**Comparing films that contain mercury by electron affinity and minimum direct gap**

The table below lists the electron affinity and minimum direct gap of 9 films that contain mercury, all calculated with LDA in GPAW. Before these calculations, the structures had been relaxed with PBEsol.

| crystal | crystal structure | film | electron affinity (eV) | minimum direct gap (eV) |
|---|---|---|---|---|
| Cd3Hg2Ge5N10(11-20) | – | 8 Å, Hg at the surface | 5.4 | 0.4 |
| Hg5Te3Se2(110) | – | 12 Å, Se at the surface | 5.1 | 0.2 |
| HgS(10-10) | P6_3mc | 7.2 Å | 4.9 | 0.2 |
| HgCdSe2(11-20) | P3m1 | 8.7 Å | 4.8 | 1.1 |
| Hg3Te2Se(11-20) | P3m1 | 9.1 Å | 4.7 | 0.6 |
| Ga2HgSe2(010) | C2/m | 5.6 Å | 4.7 | 0.6 |
| TlHgSe(001) | – | 7 Å, Tl at the surface | 4.1 | 0.4 |
| Hg2AsI(11-20) | R3m | 4.5 Å | 3.7 | 2.1 |
| K2HgO2(110) | I4/mmm | 8.3 Å | 2.3 | 2.2 |

Crystals with a larger minimum direct gap tend to have a smaller electron affinity, though not in every case. Compare HgCdSe2(11-20) with TlHgSe(001). HgCdSe2(11-20) has a larger minimum direct gap, 1.1 eV against 0.4 eV, and still its electron affinity, at 4.8 eV, is larger than that of TlHgSe(001), at 4.1 eV. Cd3Hg2Ge5N10(11-20) and HgS(10-10) break the pattern too: Cd3Hg2Ge5N10(11-20) has the larger minimum direct gap (0.4 eV against 0.2 eV), yet its electron affinity is larger than that of HgS(10-10) (5.4 eV against 4.9 eV).